Calculations with revPBE in GPAW gave the net spin moments per atom of 20 crystals of two elements, which are collected in the table. The crystal structures had been relaxed beforehand with a different method, PBE. Mean atomic masses follow from the formulas alone and are not part of the computed results.

```
crystal,structure,net moment per atom (μB),mean atomic mass (u)
FePt3,P4/mmm,0.000,160
Co3O4,Fd-3m,0.000,34
MnS,Cmc2_1,0.000,43
RuH3,R-3c,0.087,26
CuRh,WC type,0.155,83
CoF3,R-3c,0.548,29
Ni3Pt,Cu3Au type,0.604,93
MoO2,P4_2/mnm,0.666,43
Co2B,I4/mcm,0.695,43
MnB,Pnma,0.922,33
Fe2P,P-62m,0.988,48
Fe2As,P-62m,1.047,62
MnTe2,Pa-3,1.084,103
Co2Cu,P4/mmm,1.199,60
FeNi3,Cu3Au type,1.207,58
TaMn,Pmmn,1.219,118
FeF3,R-3c,1.249,28
FeNi,P4/mmm,1.641,57
Fe3Pt,Cu3Au type,2.128,91
FeCo,CsCl type,2.283,57
```

A nearly equal mean atomic mass (58 u for FeNi3, 57 u for FeCo) does not bring an equal net spin moment per atom here: the values are 1.207 μB and 2.283 μB. No clear connection between the mean atomic mass and the net spin moment per atom is apparent in these data. A mean net spin moment per atom of 1.318 μB is found for the 8 crystals that contain iron, and one of 0.598 μB for the others.